**Crystals of two elements: net spin moments per atom**

This file holds net spin moments per atom for 7 crystals of two elements. The values come from PW91 calculations run in FLEUR. Before these calculations, all structures had been relaxed with PBEsol. The mean atomic mass is given by the formula of each crystal. It is not a result of the calculations.

```
crystal  structure  mean atomic mass (u)  net moment per atom (μB)
VO2         rutile                    28                       0.3
FeF2        rutile                    31                       0.0
FeB           Pnma                    33                       0.6
Co4N         Pm-3m                    50                       1.2
FeCo          C2/m                    57                       2.1
Co2Cu        P-3m1                    60                       1.0
YFe5        P6/mmm                    61                       1.5
```

Crystals with a larger net spin moment per atom mostly have a higher mean atomic mass as well. There are exceptions. Compare VO2 and FeF2. VO2 has the larger net spin moment per atom, 0.3 μB against 0.0 μB. But its mean atomic mass is lower, 28 u against 31 u. 3 crystals in the table contain cobalt. Their mean net spin moment per atom is 1.4 μB, against 0.6 μB for the rest.